We begin with a table of 7 crystals of three elements and their bulk modulus, density, volume per atom and transverse speed of sound. The values come from calculations with rev-vdW-DF2, carried out in Quantum ESPRESSO.

| crystal | structure | bulk modulus (GPa) | density (g/cm³) | volume per atom (Å³) | transverse speed of sound (km/s) |
|---|---|---|---|---|---|
| HgGeSe | P3m1 | 20 | 7.55 | 25.8 | 0.9 |
| Sb2TeSe2 | C2/m | 34 | 6.03 | 29.1 | 1.9 |
| Ge2TeS | R3m | 39 | 5.33 | 23.8 | 2.2 |
| KCdF3 | cubic perovskite | 60 | 4.01 | 17.3 | 2.3 |
| KZnF3 | cubic perovskite | 78 | 3.95 | 13.6 | 3.0 |
| AlBN2 | Pm | 137 | 2.85 | 9.6 | 5.2 |
| AlBN2 | Cm | 215 | 3.00 | 9.1 | 5.6 |

Of all the crystals listed, AlBN2 (Cm) has the highest transverse speed of sound, at 5.6 km/s. The lowest transverse speed of sound belongs to HgGeSe, at 0.9 km/s. Every crystal holds the same place whether we sort by transverse speed of sound or by bulk modulus.